## Crystals with the zinc-blende structure: minimum direct gap and mean nearest-neighbour distance

This file covers 16 crystals with the zinc-blende structure. Their minimum direct gap and mean nearest-neighbour distance are results of calculations with PBE+D4 in VASP 6.6.1, not measured values.

```
crystal  minimum direct gap (eV)  mean nearest-neighbour distance (Å)
BN                         8.848                                1.562
BeS                        5.638                                2.091
SiC                        4.547                                1.884
AlN                        4.200                                1.891
BeTe                       3.593                                2.423
BP                         3.437                                1.949
AlP                        3.352                                2.360
BAs                        3.285                                2.064
AlAs                       2.030                                2.454
AlSb                       1.549                                2.665
ZnSe                       1.300                                2.452
ZnTe                       1.284                                2.637
CdTe                       0.721                                2.822
InP                        0.629                                2.551
CdSe                       0.566                                2.652
GaAs                       0.478                                2.453
```

Crystals with a larger mean nearest-neighbour distance tend to have a smaller minimum direct gap, although the relation is not strict. AlSb and GaAs run against the tendency: with a mean nearest-neighbour distance of 2.665 Å against 2.453 Å, AlSb has the larger mean nearest-neighbour distance, whereas its minimum direct gap, 1.549 eV against 0.478 eV, is larger. The series BN 1.562 Å, BP 1.949 Å, BAs 2.064 Å shows the mean nearest-neighbour distance increasing with each substitution further down the group.